### Crystals that contain aluminium, calculated band gaps

Calculated values (HSE06+D3(BJ), the unnamed code) of the band gaps are tabulated for 12 crystals that contain aluminium. The crystal structures had been relaxed beforehand with PBE. The mean atomic mass is not a calculated result. It follows from the formula.

```
crystal      structure  mean atomic mass (u)  band gap (eV)
AlCuO2        P6_3/mmc                    31            3.3
YSc4AlN6          C2/m                    32            1.2
Al5GaP6           P31m                    33            2.5
AlAgO2            R-3m                    42            2.2
Al4SbAs2N          R3m                    49            0.0
Al2GaInAsP3         Cm                    51            2.1
AlInP2           P-4m2                    51            2.4
AlInAsP           Pmm2                    62            1.7
AlIn4Sb3N2         R3m                    88            0.0
AlIn4Sb3P2         R3m                    91            0.0
InAlSb2            R3m                    96            0.7
AlIn4Sb3As2        R3m                   100            0.0
```

- A mean band gap of 0.1 eV is found for the 5 crystals that contain antimony, against 2.2 eV for the rest.
- Where the mean atomic mass is higher, the band gap is mostly smaller.
- AlInP2 and YSc4AlN6 run against this. AlInP2 has the higher mean atomic mass (51 u against 32 u), but its band gap, 2.4 eV, is larger than the 1.2 eV of YSc4AlN6.